**Memo on Debye temperature, elastic constant C12 and mean nearest-neighbour distance of crystals that contain magnesium**

I ran PBE calculations in VASP 6.6.1 for 14 crystals that contain magnesium and collected their Debye temperature, elastic constant C12 and mean nearest-neighbour distance in the table below. Unlike the calculated columns, the mean atomic mass needs nothing beyond the formula.

```
crystal,elastic Debye temperature (K),C12 (GPa),mean nearest-neighbour distance (Å),mean atomic mass (u)
MgAg3 (Cu3Au type),236,68.57,2.94,86.98
MgSc4ZnN4F4 (F-43m),479,77.82,2.06,28.68
MgZnGa4O8 (F-43m),562,134.41,2.00,35.47
MgHg2Te2Se (P3m1),147,28.34,2.75,126.61
Mg7Nb (Fm-3m),404,41.17,3.11,32.88
Mg4ZnSe5 (I4/m),360,37.26,2.72,55.75
Mg3Sb2 (P-3m1),229,36.63,2.90,63.29
MgCd2Te2Se (P3m1),176,28.36,2.73,97.22
MgZnCd2S4 (I-4),271,49.82,2.43,55.34
Mg5HgTe4Se2 (P3m1),184,30.10,2.71,82.54
MgZn2Te2Se (P3m1),217,28.62,2.63,81.54
MgGeSn2O6 (R3),413,129.96,2.10,43.03
Mg2SeS (P3m1),295,41.27,2.50,39.91
MgCd2Te3 (I-4m2),166,19.64,2.84,105.32
```

MgZnGa4O8 has the highest Debye temperature in the table, at 562 K, and MgHg2Te2Se the lowest Debye temperature, at 147 K. In general, a higher mean atomic mass goes with a lower Debye temperature in this set, with some exceptions. One exception is MgAg3: its mean atomic mass is higher than that of MgZn2Te2Se (86.98 u against 81.54 u), yet its Debye temperature is higher (236 K against 217 K). Along the series MgZn2Te2Se 217 K, MgCd2Te2Se 176 K, MgHg2Te2Se 147 K, only one element changes, moving down its group, and the Debye temperature falls at every step.